# Current results on mean nearest-neighbour distance and formation energy for crystals of space group Pm that contain nitrogen

The table below lists the mean nearest-neighbour distance and formation energy I have calculated so far for 12 crystals of space group Pm that contain nitrogen, using PET-MAD-S 1.6 in UPET 0.3.1. Unlike the other columns, the mean atomic mass needs no calculation beyond the formula.

| crystal | mean atomic mass (u) | mean nearest-neighbour distance (Å) | formation energy (eV/atom) |
|---|---|---|---|
| Y3Sc6GaN10 | 37.3 | 2.2025 | -1.88 |
| Al2Ga2As3N | 54.0 | 2.1959 | -0.38 |
| Ga4As2PN | 59.2 | 2.1904 | -0.29 |
| Al2Ga2AsP2N | 43.0 | 2.1634 | -0.46 |
| AlGaIn6N8 | 56.1 | 2.0516 | -0.33 |
| AlGa2SbN4 | 43.0 | 1.9338 | -0.38 |
| Al3InN4 | 31.5 | 1.9133 | -1.21 |
| Al6GaInN8 | 28.7 | 1.9045 | -1.30 |
| Zr3Si2GeN8 | 36.8 | 1.8494 | -1.13 |
| ZrSi2N4 | 29.1 | 1.7897 | -1.20 |
| HfSi3Ge2N8 | 37.1 | 1.7741 | -0.89 |
| ZrSi5N8 | 24.6 | 1.7509 | -1.22 |

As far as I can see, the formation energy tends to follow the mean atomic mass: where the mean atomic mass is higher, the formation energy is usually higher too. I note an exception in Y3Sc6GaN10 compared with ZrSi2N4: its mean atomic mass is higher (37.3 u versus 29.1 u), while its formation energy is lower (-1.88 eV/atom versus -1.20 eV/atom). Of the crystals in the table, Ga4As2PN has the highest formation energy (-0.29 eV/atom) and Y3Sc6GaN10 the lowest formation energy (-1.88 eV/atom).